**Band gaps for a set of crystals that contain lead**

This table summarizes band gaps of 7 crystals that contain lead, as computed at the LAK level with VASP. Before the present calculations, each structure was relaxed with PBEsol. No calculation enters the mean atomic mass, which is fixed by the formula.

| crystal | structure | mean atomic mass (u) | band gap (eV) |
|---|---|---|---|
| SrHfTiPbO6 | F-43m | 61.7 | 3.3 |
| ZrTi2Pb3O9 | P4mm | 63.5 | 2.2 |
| MgPbO2 | P4/nmm | 65.9 | 2.3 |
| BaPb3HF7 | Amm2 | 74.4 | 3.8 |
| Li4HgRh2Pb | R3m | 80.2 | 0.0 |
| GePb3C2 | Imm2 | 119.7 | 0.0 |
| HgPb5TeSe5 | P3m1 | 146.6 | 0.0 |

A higher mean atomic mass mostly goes with a smaller band gap, though not in every case. For BaPb3HF7 and ZrTi2Pb3O9, the trend is reversed: 74.4 u against 63.5 u in mean atomic mass, but 3.8 eV against 2.2 eV in band gap, so the band gap of BaPb3HF7 is larger. A mean band gap of 2.6 eV is found for the 3 crystals that contain oxygen. The remaining crystals average 0.9 eV.